# Calculated electron affinity, band gap and ionisation energy of films with (110) faces

For 16 films with (110) faces, the electron affinity, band gap and ionisation energy given below were calculated with PBE+D3, using CP2K 2026.2. The structures used here had been relaxed previously with a separate method, PBEsol.

| crystal | crystal structure | film | electron affinity (eV) | band gap (eV) | ionisation energy (eV) |
|---|---|---|---|---|---|
| RbK2Cl3(110) | I4/mmm | 12.7 Å | 1.172 | 4.97 | 6.146 |
| KHS(110) | P2_1/m | 9.5 Å | 1.351 | 3.23 | 4.583 |
| Cs2RbI3(110) | I4/mmm | 11.3 Å | 1.424 | 3.81 | 5.233 |
| Na2BrCl(110) | P4/mmm | 11.5 Å | 2.056 | 4.66 | 6.718 |
| MgZnO2(110) | P4/mmm | 10.6 Å | 3.309 | 1.31 | 4.621 |
| AlN(110) | – | 9 Å, Al at the surface | 3.533 | 1.10 | 4.634 |
| GaP(110) | zinc blende | 3.8 Å | 3.828 | 1.86 | 5.690 |
| Cd2Ge2BiAs3(110) | – | 8 Å, Bi at the surface | 3.913 | 0.38 | 4.290 |
| InAs(110) | zinc blende | 10.8 Å | 4.148 | 0.67 | 4.817 |
| Al2GaN3(110) | – | 9 Å, Ga at the surface | 4.164 | 0.40 | 4.568 |
| CdGeAs2(110) | – | 8 Å, As at the surface | 4.199 | 0.61 | 4.809 |
| Cd2Ge2As3N(110) | – | 8 Å, N at the surface | 4.249 | 0.56 | 4.813 |
| InCuSe2(110) | I-42d | 8.2 Å | 4.264 | 0.70 | 4.969 |
| Cd2Ge2As3P(110) | – | 8 Å, P at the surface | 4.333 | 0.70 | 5.034 |
| Cd2As2O7(110) | C2/m | 10.9 Å | 5.329 | 1.97 | 7.301 |
| SnSiO4(110) | C222_1 | 15.3 Å | 5.903 | 2.61 | 8.515 |

The band gap ranges from 0.38 eV for Cd2Ge2BiAs3(110) to 4.97 eV for RbK2Cl3(110). Where the band gap is larger, the ionisation energy is mostly higher too. KHS(110) and Cd2Ge2As3P(110) are one exception. KHS(110) has the larger band gap of the two, 3.23 eV compared with 0.70 eV, while its ionisation energy, 4.583 eV, is lower than that of Cd2Ge2As3P(110), 5.034 eV. The tendency is also not followed by MgZnO2(110) relative to InAs(110): with a larger band gap (1.31 eV as opposed to 0.67 eV), MgZnO2(110) has a lower ionisation energy (4.621 eV as opposed to 4.817 eV). The 4 crystals that contain germanium have a mean band gap of 0.56 eV, the others a mean of 2.27 eV.